For 8 films that contain oxygen, the minimum direct gap, electron affinity and ionisation energy were calculated with TM, using VASP 6.6.1, and are listed in the table. Before these calculations, all structures were relaxed with HSE06.

<table>
<tr><th>crystal</th><th>crystal structure</th><th>film</th><th>minimum direct gap (eV)</th><th>electron affinity (eV)</th><th>ionisation energy (eV)</th></tr>
<tr><td>Ga2O3(010)</td><td>Pbcn</td><td>5.0 Å</td><td>1.432</td><td>5.090</td><td>6.5</td></tr>
<tr><td>GaBiTeO6(11-20)</td><td>P312</td><td>7.8 Å</td><td>2.385</td><td>4.662</td><td>7.0</td></tr>
<tr><td>ZnSiO3(11-20)</td><td>R-3</td><td>9.5 Å</td><td>3.040</td><td>4.084</td><td>7.1</td></tr>
<tr><td>ScZrTaO6(100)</td><td>P4_2nm</td><td>7.2 Å</td><td>3.590</td><td>4.061</td><td>7.5</td></tr>
<tr><td>NbGaO4(001)</td><td>P2/c</td><td>12.4 Å</td><td>2.862</td><td>3.991</td><td>6.8</td></tr>
<tr><td>SrTa2O6(11-20)</td><td>P-31m</td><td>10.6 Å</td><td>4.249</td><td>3.301</td><td>7.6</td></tr>
<tr><td>HfO2(110)</td><td>P2_1/c</td><td>10.8 Å</td><td>2.815</td><td>3.089</td><td>5.9</td></tr>
<tr><td>CaSnO3(10-11)</td><td>R-3</td><td>4.5 Å</td><td>1.955</td><td>2.702</td><td>4.5</td></tr>
</table>

The minimum direct gap ranges from 1.432 eV for Ga2O3(010) to 4.249 eV for SrTa2O6(11-20). As a rule, the ionisation energy is higher where the minimum direct gap is larger, though the trend is not strict. Compare NbGaO4(001) with GaBiTeO6(11-20): the minimum direct gap is 2.862 eV for NbGaO4(001) and 2.385 eV for GaBiTeO6(11-20), so NbGaO4(001) has the larger minimum direct gap. Its ionisation energy, however, is lower, 6.8 eV against 7.0 eV. The mean minimum direct gap is 2.226 eV among the 3 crystals that contain gallium and 3.130 eV among those that do not.